**Band gaps computed for a set of crystals that contain oxygen**

This table holds the band gaps for 11 crystals that contain oxygen. None of it is measured: the numbers were computed with HSEsol, using VASP. Keep in mind that the geometries were taken from an r2SCAN relaxation done beforehand. No calculation is needed for the mean atomic mass: it follows from the chemical formula.

```
crystal            mean atomic mass (u)  band gap (eV)
Sr3SiO (Pm-3m)                       61            0.2
WO3 (P6/mmm)                         58            1.6
Zn4CdO5 (I-4m2)                      45            1.8
ZrWO5 (Pm)                           51            1.8
BaTi2SnO6 (Amm2)                     45            2.7
Hf2N2O (C2/m)                        80            3.0
NaYSn2O6 (P4/mmm)                    45            3.3
Sr2ZrPbO6 (Fm-3m)                    57            4.1
LiNbO3 (C2/c)                        30            5.0
CaO (rock salt)                      28            5.2
Mg3Zr2O7 (Cmc2_1)                    31            6.0
```

The band gap ranges from 0.2 eV for Sr3SiO up to 6.0 eV for Mg3Zr2O7. If you sort by mean atomic mass, you will see the band gap fall as the mean atomic mass rises for most of the crystals, though not for every one.

For Sr2ZrPbO6 and Zn4CdO5 the rule breaks down. The mean atomic mass is 57 u for Sr2ZrPbO6 and 45 u for Zn4CdO5, while the band gap is 4.1 eV for Sr2ZrPbO6 and 1.8 eV for Zn4CdO5, so the band gap of Sr2ZrPbO6 is larger. We see the same kind of break with Hf2N2O and ZrWO5 too. For mean atomic mass, Hf2N2O has 80 u and ZrWO5 has 51 u, so the mean atomic mass of Hf2N2O is higher. For band gap, however, Hf2N2O has 3.0 eV and ZrWO5 has 1.8 eV, which means the band gap of Hf2N2O is larger. Although WO3 and Sr2ZrPbO6 are close in mean atomic mass (58 u and 57 u), they are well apart in band gap (1.6 eV and 4.1 eV).

Keep in mind that these calculations say nothing about whether every one of these crystals can actually be made. Some exist only on paper.